Crystals of space group Pm-3m: transverse speed of sound and elastic constant C11

The numbers in this table are calculated, not measured: transverse speed of sound and elastic constant C11 for 7 crystals of space group Pm-3m, from PET-MAD-S 1.6 runs in UPET.

```
crystal   transverse speed of sound (km/s)  C11 (GPa)
Y3CuN                                 3.09     161.23
Li3TlTe3                              1.65      54.94
Sb                                    1.94     128.37
KB6                                   6.28     276.74
Ca3AsI3                               2.27      74.03
La3PbC                                2.30     122.93
Ti4BN3                                5.86     540.84
```

Roughly speaking, elastic constant C11 follows transverse speed of sound: a higher transverse speed of sound mostly goes with a higher elastic constant C11. KB6 and Ti4BN3 don't fit this. The transverse speed of sound of KB6 is higher (6.28 km/s vs. 5.86 km/s), but its elastic constant C11 of 276.74 GPa is lower than the 540.84 GPa of Ti4BN3. Of all crystals in the table, KB6 has the highest transverse speed of sound (6.28 km/s) and Li3TlTe3 the lowest transverse speed of sound (1.65 km/s).